The table lists 8 films that contain copper with their band gap and net spin moment per atom. All values were calculated with r2SCAN in VASP.

| crystal | crystal structure | film | band gap (eV) | net moment per atom (μB) |
|---|---|---|---|---|
| Zn2CuAs2O8(001) | P-1 | 12.6 Å | 1.6 | 0.08 |
| Rb2CuBr2Cl2(001) | Cmce | 10.7 Å | 0.8 | 0.14 |
| Na2CuF4(010) | P2_1/c | 13.8 Å | 1.6 | 0.14 |
| MgCuO3(0001) | R-3 | 4.6 Å | 0.0 | 0.20 |
| Nb2Cu3O8(001) | P-1 | 17.3 Å | 0.7 | 0.23 |
| CoCuSn4(101) | P4/mmm | 3.6 Å | 0.0 | 0.36 |
| CoCuSn2(10-10) | P-3m1 | 3.4 Å | 0.0 | 0.45 |
| CrCuS2(11-20) | R3m | 5.2 Å | 0.0 | 0.75 |

The largest net spin moment per atom in the table belongs to CrCuS2(11-20), at 0.75 μB. The smallest belongs to Zn2CuAs2O8(001), at 0.08 μB. The band gap and the net spin moment per atom tend to move in opposite directions. Where the band gap is larger, the net spin moment per atom is mostly smaller. Nb2Cu3O8(001) and MgCuO3(0001) go against this tendency. Nb2Cu3O8(001) has the larger band gap of the two (0.7 eV against 0.0 eV). Yet its net spin moment per atom is larger (0.23 μB against 0.20 μB). For the 3 crystals that contain oxygen, the net spin moment per atom averages 0.17 μB. For all others it averages 0.37 μB.